Logged here are 20 crystals that contain oxygen with their maximum atomic spin moments, computed at the revPBE level using GPAW. These runs used structures relaxed previously with PBEsol. Unlike the other columns, the mean atomic mass is not a computed quantity but follows from the formula.

| crystal | structure | max. spin moment of an atom (μB) | mean atomic mass (u) |
|---|---|---|---|
| VAlO3 | R-3 | 1.76 | 25 |
| NaCrO2 | C2/m | 2.61 | 27 |
| GaFeP2O6 | R3m | 3.94 | 28 |
| AlFe3O6 | R3 | 3.67 | 29 |
| Mg2RuO4 | Cmce | 1.40 | 31 |
| Fe2SeO6 | P4_2/mnm | 1.25 | 32 |
| CaFeO2 | P4/mmm | 2.67 | 32 |
| GaFe3O6 | R3 | 3.68 | 33 |
| Fe4TeSeO12 | Cmmm | 1.17 | 35 |
| Ca2RuO4 | Cmce | 0.95 | 35 |
| FeAsO3 | R3m | 3.88 | 36 |
| Fe3SbO6 | R3 | 3.52 | 39 |
| BaZrFe2O6 | P4/mmm | 2.33 | 44 |
| Sc2TiBiO6 | R3 | 0.19 | 44 |
| La2AlFeO6 | C2/m | 3.96 | 46 |
| GaFeSb2O6 | R3 | 3.91 | 47 |
| CdCu2O3 | P6_3mc | 0.38 | 48 |
| LaFeSb2O6 | R3 | 3.91 | 53 |
| GaFeBi2O6 | R3 | 3.92 | 64 |
| Ce2O3 | P-3m1 | 0.82 | 66 |

The maximum atomic spin moment is largest for La2AlFeO6 (3.96 μB) and smallest for Sc2TiBiO6 (0.19 μB). In this table there is no clear relation between mean atomic mass and maximum atomic spin moment. The 13 crystals that contain iron have a mean maximum atomic spin moment of 3.22 μB, against 1.16 μB for the others.